Shear modulus, elastic constant C33, elastic constant C13 and elastic constant C12 for a set of crystals of space group P3m1: calculated values

The following table contains 16 crystals of space group P3m1. For each, the shear modulus, elastic constant C33, elastic constant C13 and elastic constant C12 were computed with PBEsol in Quantum ESPRESSO 7.5.

```
crystal     shear modulus (GPa)  C33 (GPa)  C13 (GPa)  C12 (GPa)
MgCdHgTe3                    13         62       26.9      32.12
Cd3Te2S                      14         75       32.0      34.63
Cd2TeSe                      14         75       32.4      38.19
ZnCdHgTe3                    16         76       30.0      32.84
MgCd2TeS2                    15         81       34.7      39.78
ZnCd2Te2Se                   17         81       32.0      34.69
SiGe2Sn3                     27        105       31.8      34.54
Zn2Cd2SeS3                   22        120       45.1      51.23
Al3SbAs2                     35        127       34.5      40.09
Y2AlInN4                     38        155      105.1     106.23
Zn3BeS4                      38        172       48.0      59.12
MgHgO2                       16        214       84.0      75.85
AlIn3N4                      61        275       96.9     107.61
AlNiCu                       60        308       97.7     109.45
GaInN2                       71        309       94.0     107.59
Cd2SiGeN4                    56        354       87.4      95.58
```

The shear modulus ranges from 13 GPa for MgCdHgTe3 to 71 GPa for GaInN2. Crystals with a higher elastic constant C33 tend to have a higher shear modulus as well, although the relation is not strict. One departure from the trend concerns MgHgO2 and SiGe2Sn3. With an elastic constant C33 of 214 GPa, MgHgO2 lies above SiGe2Sn3 at 105 GPa, but its shear modulus, 16 GPa, is lower than that of SiGe2Sn3, 27 GPa. The tendency likewise fails for Cd2SiGeN4 relative to AlIn3N4. With values of 354 GPa and 275 GPa, the elastic constant C33 of Cd2SiGeN4 is higher, whereas its shear modulus (56 GPa) is lower than that of AlIn3N4 (61 GPa). Among the crystals in the table, 4 contain nitrogen. Their mean shear modulus is 56 GPa, while that of the rest is 24 GPa.